Ionisation energy, electron affinity and band gap for a set of films that contain aluminium

Consider 10 films that contain aluminium. For each of them, ionisation energy, electron affinity and band gap were calculated with HSE06, using VASP, and the results are collected in the table. These values were computed on structures relaxed beforehand with PBEsol.

| crystal | crystal structure | film | ionisation energy (eV) | electron affinity (eV) | band gap (eV) |
|---|---|---|---|---|---|
| AlH3(11-20) | R-3c | 11.0 Å | 7.272 | 4.2 | 3.12 |
| AlIn4Sb3As2(010) | Cm | 6.7 Å | 5.173 | 4.4 | 0.77 |
| Al2InP3(010) | Imm2 | 11.9 Å | 5.997 | 4.2 | 1.76 |
| Al5GaN6(10-10) | – | 9 Å, Al at the surface | 6.678 | 2.6 | 4.09 |
| Al5As2P3(11-20) | R3m | 7.9 Å | 6.061 | 4.1 | 1.94 |
| AlGaInSb3(11-20) | P3m1 | 4.4 Å | 5.336 | 3.5 | 1.79 |
| Al6As5P(010) | Cm | 18.0 Å | 5.851 | 4.2 | 1.61 |
| SrCaAl4Si4(11-20) | – | 8 Å, Sr at the surface | 3.644 | 2.9 | 0.70 |
| AlGaInP3(11-20) | P3m1 | 9.9 Å | 5.849 | 4.2 | 1.69 |
| YAl2InN4(11-20) | R3m | 7.8 Å | 4.537 | 2.8 | 1.75 |

As a rule, though not without exceptions, a higher ionisation energy goes together with a larger band gap in this table. Against the tendency, Al6As5P(010) combines a higher ionisation energy than AlGaInSb3(11-20) (5.851 eV against 5.336 eV) with a band gap that is smaller (1.61 eV against 1.79 eV). Reading down the column, AlH3(11-20) has the highest ionisation energy, 7.272 eV, and SrCaAl4Si4(11-20) the lowest, 3.644 eV.